# The calculated Poisson's ratio and shear modulus of a set of crystals of three elements

For each of 9 crystals of three elements, the table gives the Poisson's ratio and shear modulus, computed with PET-OMat-S using the UPET 0.3.1 code.

```
crystal   structure  Poisson's ratio  shear modulus (GPa)
YCrGe3     P6_3/mmc            0.436                   15
InAgSe2        Amm2            0.374                   11
TaNbBi2        Imm2            0.350                   37
Sr2PdPt3       R-3m            0.315                   44
AlIn2N3       I-4m2            0.287                   69
NbMoN        P4/nmm            0.284                  141
Mg3BeO4       I-42m            0.271                   71
CrMoN2        P-3m1            0.223                  184
CoIrRu         I4mm            0.220                  170
```

Where the Poisson's ratio is higher, the shear modulus is usually lower. The comparison of YCrGe3 with InAgSe2 goes against the trend. With 0.436 to 0.374, YCrGe3 has the higher Poisson's ratio, but with 15 GPa to 11 GPa, its shear modulus is the higher of the two.